# Results for elemental crystals: heat capacity at 300 K, Grüneisen parameter and mean nearest-neighbour distance

We calculated heat capacity at 300 K, Grüneisen parameter and mean nearest-neighbour distance for 9 elemental crystals with r2SCAN in VASP 6.6.1, and the results are collected in the table below.

| crystal | structure | isobaric heat capacity at 300 K (J/(K·mol of atoms)) | Grüneisen parameter at 300 K | mean nearest-neighbour distance (Å) |
|---|---|---|---|---|
| Rh | P6_3/mmc | 24.96 | 2.375 | 2.69 |
| Re | hcp | 24.89 | 2.506 | 2.74 |
| Rh | fcc | 24.83 | 2.366 | 2.69 |
| Cu | P6_3/mmc | 24.32 | 2.035 | 2.53 |
| Ru | hcp | 23.88 | 2.131 | 2.64 |
| Ge | P4_32_12 | 23.41 | 0.733 | 2.49 |
| Ge | diamond | 23.13 | 0.801 | 2.46 |
| Cr | bcc | 22.41 | 1.578 | 2.44 |
| Si | Cmcm | 19.89 | 0.324 | 2.34 |

Of all the crystals listed, Re has the largest mean nearest-neighbour distance (2.74 Å) and Si the smallest (2.34 Å). Sorting by heat capacity at 300 K mostly sorts by mean nearest-neighbour distance as well: crystals with a higher heat capacity at 300 K generally show a larger mean nearest-neighbour distance. Compare Rh (P6_3/mmc) with Re: Rh (P6_3/mmc) has the higher heat capacity at 300 K, 24.96 J/(K·mol of atoms) against 24.89 J/(K·mol of atoms), and still its mean nearest-neighbour distance is smaller, 2.69 Å against 2.74 Å.